The minimum direct gaps shown here were calculated for 17 crystals that contain zinc with CP2K at the PBE level. All structures were taken from an earlier relaxation with PBEsol. The mean atomic mass needs no calculation, since it follows from each formula.

```
crystal     structure  mean atomic mass (u)  minimum direct gap (eV)
LiZn3SbO6        R-3c                 38.26                    1.554
ZnIn2Se4       spinel                 87.27                    0.347
MgZn7Te8           Pm                 93.92                    1.334
Mg6ZnO7          R-3m                 23.09                    3.498
MgZn5O6            R3                 37.27                    1.141
Zn6TeS5          P3m1                 56.68                    0.204
Zn2CdTe3        I-4m2                104.33                    1.032
CaZn2As2        P-3m1                 64.14                    0.486
ZnSnO3           C2/m                 46.42                    0.810
CaZnO2           P3m1                 34.36                    1.437
ZnCd2Se3         P3m1                 87.85                    0.662
ZnPbPF         P4/nmm                 80.64                    0.523
Zn4SeS3          P3m1                 54.58                    1.643
Zn2TeSe            P2                 84.33                    0.491
Mg2ZnCdO4        P4mm                 36.30                    2.231
Zn2Al3InO8       R-3m                 32.47                    3.009
MgZnSi2O6          R3                 24.18                    4.802
```

Most crystals with a larger minimum direct gap have a lower mean atomic mass, with some exceptions. The trend does not always hold. Zn2CdTe3 has a larger minimum direct gap than Zn6TeS5 (1.032 eV against 0.204 eV), yet its mean atomic mass is higher: 104.33 u compared with 56.68 u. At 4.802 eV, the minimum direct gap of MgZnSi2O6 is the largest in the table. At 0.204 eV, that of Zn6TeS5 is the smallest. Splitting the table by whether the crystals contain magnesium gives a mean minimum direct gap of 2.601 eV for those 5 and 1.016 eV for the others.